**Calculated estimated Vickers hardness and minimum optical phonon frequency for crystals of space group Cm that contain arsenic**

We calculated estimated Vickers hardness and minimum optical phonon frequency for 13 crystals of space group Cm that contain arsenic with MACE-MPA-0 in MACE, and the results are collected in the table below.

| crystal | estimated Vickers hardness (GPa) | min. optical phonon at Γ (cm⁻¹) |
|---|---|---|
| Al6Sb5As | 3.89 | 55.44 |
| In6Sb5As | 2.62 | 35.27 |
| B4SbAsP2 | 10.23 | 109.94 |
| AlGa4As5 | 5.10 | 71.10 |
| In3AsP2 | 3.98 | 51.93 |
| AlGa5As2P4 | 6.36 | 78.45 |
| GaIn4Sb4As | 2.89 | 41.05 |
| Al5InAs5P | 5.01 | 60.55 |
| GaIn5As3N3 | 3.55 | 35.82 |
| Al4In2As5P | 4.55 | 52.71 |
| GaIn5As5P | 3.66 | 47.28 |
| In3AsPN | 3.75 | 43.11 |
| Al5GaAs5P | 5.52 | 76.23 |

Sorting by minimum optical phonon frequency mostly sorts by estimated Vickers hardness as well: crystals with a higher minimum optical phonon frequency generally show a higher estimated Vickers hardness. Al6Sb5As and In3AsP2 are a case where it does not hold. Al6Sb5As has 55.44 cm⁻¹ for minimum optical phonon frequency and In3AsP2 has 51.93 cm⁻¹, yet the estimated Vickers hardness of Al6Sb5As is lower, at 3.89 GPa against 3.98 GPa. The minimum optical phonon frequency is highest for B4SbAsP2, at 109.94 cm⁻¹, and lowest for In6Sb5As, at 35.27 cm⁻¹. Taking the 8 crystals that contain indium as one group, their mean minimum optical phonon frequency is 45.97 cm⁻¹, while the rest of the table averages 78.23 cm⁻¹.